## Crystals that contain niobium and their calculated formation energy and density of states near the Fermi level

The table gives the formation energy and density of states near the Fermi level calculated for 17 crystals that contain niobium. The calculations were performed with VASP at the LDA level. No calculation is involved in the mean atomic mass, which is fixed by the formula of each compound.

```
crystal             formation energy (eV/atom)  DOS within 0.2 eV of the Fermi level (states/eV per atom)  mean atomic mass (u)
ZrNbPb2O6 (P4/mmm)                      −2.562                                                       0.35                  69.5
NbNiGe (P6_3mc)                         −0.480                                                       0.62                  74.7
TaNbSi (P3m1)                           −0.046                                                       0.49                 100.6
TaNbAl6 (C2/m)                          −0.389                                                       0.13                  54.5
Nb3Al2W3 (Pmm2)                         −0.147                                                       0.86                 110.5
NbMo3 (P2/m)                            −0.065                                                       0.50                  95.2
HfNbCN (R3m)                            −1.379                                                       0.32                  74.4
Hf2NbCN2 (P-3m1)                        −1.591                                                       0.30                  81.7
Nb3Cr2N5 (P-6m2)                        −1.208                                                       0.43                  45.3
TiNbCN (I4_1md)                         −1.278                                                       0.35                  41.7
Ta3Nb2 (C2/m)                           −0.004                                                       1.32                 145.7
Hf3Nb2C5 (R-3m)                         −0.886                                                       0.25                  78.1
HfTaNb2N4 (Pmm2)                        −1.702                                                       0.34                  75.2
NbCu (CsCl type)                         0.204                                                       0.66                  78.2
NbNi4Ge3 (Pm)                           −0.309                                                       0.60                  68.2
Ti3NbC4 (R-3m)                          −0.875                                                       0.25                  35.6
NbVC (P2/m)                             −0.503                                                       0.41                  52.0
```

The lowest formation energy is obtained for ZrNbPb2O6, with −2.562 eV/atom, and the highest for NbCu, with 0.204 eV/atom. In most cases, the formation energy is higher where the density of states near the Fermi level is higher. An exception is found for ZrNbPb2O6 and TaNbAl6. The density of states near the Fermi level of ZrNbPb2O6 is higher (0.35 states/eV per atom against 0.13 states/eV per atom), yet its formation energy is lower (−2.562 eV/atom against −0.389 eV/atom). For the 5 crystals that contain nitrogen, the formation energy averages −1.432 eV/atom, against −0.505 eV/atom for all other entries.